# Table of formation energy, minimum optical phonon frequency and volume per atom: crystals that contain hydrogen

Using UPET at the PET-OMAD-S level, I obtained the formation energy, minimum optical phonon frequency and volume per atom of 15 crystals that contain hydrogen, as listed below. Unlike the other columns, the mean atomic mass comes from the formula and not from any calculation.

```
crystal    structure  formation energy (eV/atom)  min. optical phonon at Γ (cm⁻¹)  volume per atom (Å³)  mean atomic mass (u)
PbHCl       P6_3/mmc                     −0.4185                               31                 19.00                  81.2
BaHCl       P6_3/mmc                     −1.5912                               64                 22.54                  57.9
CaYGeH         P-6m2                     −0.5301                              104                 21.52                  50.7
SrGa2H2        P-3m1                     −0.4676                              101                 15.00                  45.8
CaScGeH        P-6m2                     −0.5921                               94                 18.74                  39.7
InH2Cl        P6/mmm                      0.0595                              −51                 14.90                  38.1
ZrTiH2          Pmmm                     −0.4340                              162                 11.26                  35.3
ZnCuH2        P4/mmm                      0.4632                             −696                  8.15                  32.7
SrAl2H2        P-3m1                     −0.3260                              138                 15.96                  28.7
K2HCl           R-3m                     −1.0946                               90                 26.57                  28.7
ZnTeH4N2        P2_1                     −0.2712                               40                 12.76                  28.1
CaHCl       P6_3/mmc                     −1.5242                              145                 16.45                  25.5
ZnH4SeN2        P2_1                     −0.3430                               57                 10.90                  22.0
Na2HCl        P4/mbm                     −0.8781                              −86                 18.10                  20.6
Li3AgH8N4        I-4                     −0.4146                               54                  8.38                  12.0
```

In this table ZnCuH2 has the highest formation energy, 0.4632 eV/atom, and BaHCl the lowest, −1.5912 eV/atom. Crystals with a higher formation energy mostly have a smaller volume per atom. The tendency does not hold for CaYGeH and CaHCl: although the formation energy of CaYGeH (−0.5301 eV/atom) is higher than that of CaHCl (−1.5242 eV/atom), the volume per atom of CaYGeH (21.52 Å³) is larger than that of CaHCl (16.45 Å³). The same happens for InH2Cl and Li3AgH8N4. Of the two, InH2Cl has the higher formation energy (0.0595 eV/atom, compared with −0.4146 eV/atom for Li3AgH8N4), and still its volume per atom, 14.90 Å³, is larger than the 8.38 Å³ I get for Li3AgH8N4. For PbHCl the formation energy is −0.4185 eV/atom, for Li3AgH8N4 it is −0.4146 eV/atom, nearly the same value. The volume per atom, in contrast, is 19.00 Å³ for PbHCl and 8.38 Å³ for Li3AgH8N4. Where the table gives a negative phonon frequency, the frequency is in fact imaginary. I take this to mean that the structure cannot be stable in this form.